Listed below are 11 crystals with the rock-salt structure with their mean nearest-neighbour distance and density. All values were computed with MACE-MPA-0 using MACE.

```
crystal  mean nearest-neighbour distance (Å)  density (g/cm³)
RbI                                    3.727             3.41
KI                                     3.584             2.99
TlBr                                   3.386             6.08
NaI                                    3.267             3.57
LiI                                    3.026             4.01
AgTe                                   2.932             7.76
MnTe                                   2.894             6.25
CaS                                    2.862             2.56
AgCl                                   2.813             5.34
HfSi                                   2.668             9.03
LiF                                    2.050             2.50
```

No clear relation between density and mean nearest-neighbour distance appears in this table. No crystal in the table exceeds RbI in mean nearest-neighbour distance (3.727 Å), and none falls below LiF (2.050 Å). Down the group, the mean nearest-neighbour distance increases at each step: LiI 3.026 Å, NaI 3.267 Å, KI 3.584 Å, RbI 3.727 Å.